## Table of Fermi velocity and formation energy: crystals of the Cu3Au type

This table holds the Fermi velocity and formation energy of 10 crystals of the Cu3Au type, calculated with r2SCAN in VASP.

```
crystal  mean Fermi velocity (×10⁵ m/s)  formation energy (eV/atom)
AgPt3                               4.4                       0.008
Ag3Au                              11.0                      −0.061
Al3Pt                               6.8                      −0.510
ZnAg3                              13.1                      −0.012
TaHg3                               6.2                       0.439
V3Zn                                3.2                       0.026
TiGa3                               6.2                      −0.332
Rb3Sr                               5.2                       0.132
GaPt3                               3.5                      −0.462
ZnAu3                              10.7                      −0.120
```

There is no clear tendency linking formation energy and Fermi velocity among these entries. The 3 crystals that contain platinum have a mean formation energy of −0.321 eV/atom, the others one of 0.010 eV/atom.